## Computed values of bulk modulus, density and band gap for crystals that contain barium

The table lists the bulk modulus, density and band gap of 6 crystals that contain barium, as calculated with rSCAN in GPAW 26.7.0.

```
crystal  structure  bulk modulus (GPa)  density (g/cm³)  band gap (eV)
Ba3PbO       Pm-3m                38.2              6.3           0.00
BaO      rock salt                75.9              5.9           2.36
BaCl2     fluorite                32.6              3.5           6.01
BaTe     rock salt                30.2              5.0           1.92
BaS      rock salt                44.5              4.2           2.49
BaSe     rock salt                38.6              4.9           2.30
```

The density ranges from 3.5 g/cm³ for BaCl2 to 6.3 g/cm³ for Ba3PbO. Crystals with a larger band gap tend to have a lower density. An exception is formed by BaO and BaTe: the band gap of BaO (2.36 eV) is larger than that of BaTe (1.92 eV), yet its density (5.9 g/cm³) is higher than that of BaTe (5.0 g/cm³).